### Computed values of elastic constant C13 and elastic constant C11 for crystals of two elements

The table below lists the elastic constant C13 and elastic constant C11 of 15 crystals of two elements, all of which were calculated with PET-OMat-S in UPET.

```
crystal            C13 (GPa)  C11 (GPa)
NiRu2 (CdI2 type)      119.8      461.8
RuMo (P4/mmm)          223.5      433.4
Ru5Mo3 (R32)           224.4      351.2
Co4Rh (R-3m)            78.5      347.8
Co6Ir (R-3)             68.8      316.1
CoCu3 (P4/mmm)         137.1      285.6
Ta8Cr (I4/mmm)         162.4      253.7
ZrSe (NiAs type)        74.4      203.2
Au5Pd3 (P4mm)          144.8      179.5
Si9C (I-4)              66.1      176.8
Ga2Co (P4/mmm)          81.9      175.7
Al2Au (CdI2 type)       83.0      116.7
Ga2Cu (P4/mmm)          68.7      107.6
Ge3Pb (P3m1)            24.9       74.3
Mg5In3 (P3m1)           25.6       47.2
```

- At 224.4 GPa, the elastic constant C13 of Ru5Mo3 is the highest in the table, whereas Ge3Pb has the lowest elastic constant C13, with 24.9 GPa.
- The elastic constant C13 and the elastic constant C11 appear to be linked, since a higher elastic constant C13 generally comes with a higher elastic constant C11 in this set.
- Au5Pd3 does not follow this trend, however: its elastic constant C13 is higher than that of Co4Rh (144.8 GPa against 78.5 GPa), yet its elastic constant C11, 179.5 GPa, is lower than the 347.8 GPa of Co4Rh.
- The same kind of deviation also appears for Al2Au and Co6Ir. Although Al2Au has the higher elastic constant C13, with 83.0 GPa compared to 68.8 GPa for Co6Ir, its elastic constant C11 is lower, at 116.7 GPa against 316.1 GPa.
- The crystals Co6Ir and Ga2Cu show that a similar elastic constant C13 does not mean a similar elastic constant C11, since their elastic constant C13 values are 68.8 GPa and 68.7 GPa but their elastic constant C11 values are 316.1 GPa and 107.6 GPa.
- Among the 3 crystals that contain ruthenium, the elastic constant C13 averages 189.2 GPa, whereas the other crystals average 84.7 GPa.